For 14 films with (10-10) faces, the density of states near the Fermi level and work function were calculated at the PBEsol level using VASP 6.6.1. The results are collected in the following table.

| crystal | crystal structure | film | DOS within 0.2 eV of the Fermi level (states/eV per atom) | work function (eV) |
|---|---|---|---|---|
| ReB2(10-10) | P6_3/mmc | 7.5 Å | 0.3 | 4.95 |
| ZrN(10-10) | – | 8 Å, Zr at the surface | 0.4 | 3.44 |
| TaMo3N4(10-10) | P-3m1 | 4.9 Å | 0.5 | 4.41 |
| Ta2Nb2PN3(10-10) | – | 10 Å, P at the surface | 0.5 | 4.97 |
| Li5Mg(10-10) | P-62m | 13.7 Å | 0.5 | 2.99 |
| CuAu5Sn6(10-10) | P-3m1 | 7.5 Å | 0.6 | 4.29 |
| ZrAlNi(10-10) | P-62m | 17.8 Å | 0.6 | 3.75 |
| BaTl2(10-10) | P6_3/mmc | 18.2 Å | 0.7 | 3.93 |
| Ta3Nb3Si2C4(10-10) | – | 8 Å, Si at the surface | 0.8 | 5.00 |
| Co(10-10) | hcp | 8.5 Å | 0.9 | 4.86 |
| CoCu(10-10) | NiAs type | 6.4 Å | 1.0 | 4.89 |
| V2C(10-10) | CdI2 type | 5.0 Å | 1.3 | 3.42 |
| Ti2Ga(10-10) | – | 8 Å, Ga at the surface | 1.6 | 3.93 |
| Y(10-10) | hcp | 15.6 Å | 1.9 | 3.36 |

The density of states near the Fermi level ranges from 0.3 states/eV per atom for ReB2(10-10) to 1.9 states/eV per atom for Y(10-10). The density of states near the Fermi level and the work function show no clear relation in this table. Split the table into the 3 crystals that contain nitrogen and the rest. The mean density of states near the Fermi level is 0.5 states/eV per atom for the first group and 0.9 states/eV per atom for the second.